Table of shear modulus, formation energy and elastic constant C13 for crystals of space group R3m

Here we give the shear modulus, formation energy and elastic constant C13 of 21 crystals of space group R3m. The values come from PET-MAD-S 1.6 calculations in UPET. The mean atomic mass comes from the formula alone, not from the calculations.

| crystal | shear modulus (GPa) | formation energy (eV/atom) | mean atomic mass (u) | C13 (GPa) |
|---|---|---|---|---|
| NaAlSeS | 10.7 | −1.1423 | 40.3 | 15 |
| Li4CuAgP2 | 30.8 | −0.5194 | 32.6 | 19 |
| Ga7Sb6As | 30.8 | −0.2525 | 92.4 | 25 |
| Mg2Cd2Te3Se | 13.1 | −0.8838 | 91.9 | 26 |
| ZnCdTe2 | 18.4 | −0.5688 | 108.2 | 26 |
| MgCd4Te5 | 9.8 | −0.6844 | 111.2 | 26 |
| Cd6Hg2Te6SeS | 13.2 | −0.5133 | 122.0 | 27 |
| Al2Ga2InAs5 | 36.5 | −0.4826 | 68.3 | 31 |
| Al5Sb2As2P | 34.4 | −0.4401 | 55.9 | 32 |
| Si6GePb3 | 30.5 | 0.3422 | 86.3 | 36 |
| Si3Ge5Pb2 | 29.5 | 0.1882 | 86.2 | 36 |
| Al3In4P7 | 36.3 | −0.5008 | 54.1 | 37 |
| Si2Ge3Sn2C | 42.0 | 0.2638 | 65.4 | 38 |
| Cd5TeS4 | 15.3 | −0.7488 | 81.8 | 39 |
| NbSi4C5 | 131.1 | −0.1852 | 26.5 | 78 |
| GaB4As2N3 | 42.5 | −0.1210 | 30.5 | 88 |
| Si3GeSn2N8 | 157.2 | −0.4403 | 36.2 | 96 |
| Hf2Ti2C3N | 176.9 | −1.3311 | 62.8 | 116 |
| WSiC2 | 112.6 | 0.2128 | 59.0 | 142 |
| TaMoC2 | 40.0 | 0.0949 | 75.2 | 183 |
| Ta2NbWC4 | 143.8 | −0.4885 | 85.8 | 214 |

Of all crystals here, Hf2Ti2C3N has the highest shear modulus. Its value is 176.9 GPa. The lowest shear modulus belongs to MgCd4Te5, with 9.8 GPa. The elastic constant C13 and the shear modulus tend to rise together. A higher elastic constant C13 usually comes with a higher shear modulus. Among the departures from this tendency is Cd5TeS4. Its elastic constant C13 of 39 GPa exceeds the 31 GPa of Al2Ga2InAs5, whereas its shear modulus (15.3 GPa) is lower than the 36.5 GPa found for Al2Ga2InAs5. Of the crystals here, 3 contain nitrogen. For them the mean shear modulus is 125.5 GPa, against 43.3 GPa for the others.